Volume per atom, maximum zone-centre phonon frequency without LO shift and minimum optical phonon frequency of crystals of two elements

The table below lists the volume per atom, maximum zone-centre phonon frequency without LO shift and minimum optical phonon frequency of 12 crystals of two elements, calculated with PET-MAD-S 1.6 in UPET 0.3.1.

```
crystal,volume per atom (Å³),"max. phonon at Γ, no LO shift (cm⁻¹)",min. optical phonon at Γ (cm⁻¹)
BaBi2 (P6/mmm),40.11,83,13.92
HfSe2 (P2_1/c),23.61,250,37.60
Sn7C (P-43m),29.49,443,50.51
GaSn (I-4m2),23.03,152,51.81
SrRh2 (cubic Laves),18.93,210,74.26
GaSb (I-4m2),23.44,143,75.03
SiGe (Ama2),21.40,474,76.05
PtGe4 (Ccce),17.83,212,79.31
GeTe (R3m),27.85,147,111.82
RuW (P4/mmm),14.81,181,125.88
WMo2 (CdI2 type),15.88,198,158.48
ZnPd (P4/mmm),13.94,199,178.30
```

In most cases a crystal with a higher minimum optical phonon frequency than another has a smaller volume per atom. One pair that goes against it is GeTe (minimum optical phonon frequency 111.82 cm⁻¹, volume per atom 27.85 Å³) and SrRh2 (minimum optical phonon frequency 74.26 cm⁻¹, volume per atom 18.93 Å³). GeTe has the higher minimum optical phonon frequency, yet its volume per atom is larger. The largest volume per atom in the table belongs to BaBi2 (40.11 Å³), the smallest to ZnPd (13.94 Å³).